### Crystals that contain antimony: mean nearest-neighbour distance and Poisson's ratio

For 11 crystals that contain antimony, mean nearest-neighbour distance and Poisson's ratio were calculated with PET-OMAD-S+D3(BJ) using UPET. The results are listed below.

| crystal | structure | mean nearest-neighbour distance (Å) | Poisson's ratio |
|---|---|---|---|
| Bi4Sb4Te6Se5S | Pm | 2.93 | 0.301 |
| InSb | zinc blende | 2.79 | 0.267 |
| ScSbTe2Se | P2_1/m | 2.75 | 0.254 |
| In7Sb2As5 | R3m | 2.64 | 0.319 |
| AlGa2Sb3 | I-4m2 | 2.62 | 0.284 |
| GaSb | zinc blende | 2.61 | 0.288 |
| In5SbAs2P2 | I-4m2 | 2.59 | 0.319 |
| GaIn2Sb2As | Imm2 | 2.58 | 0.315 |
| In6SbAs3P2 | P31m | 2.57 | 0.317 |
| Al3InSb2As2 | C2 | 2.51 | 0.292 |
| Ga7Sb2As5 | R3m | 2.46 | 0.274 |

Mean nearest-neighbour distance does not follow Poisson's ratio in any clear way across this table. Averaged over the 6 crystals that contain arsenic, Poisson's ratio is 0.306. Over the other crystals it is 0.279.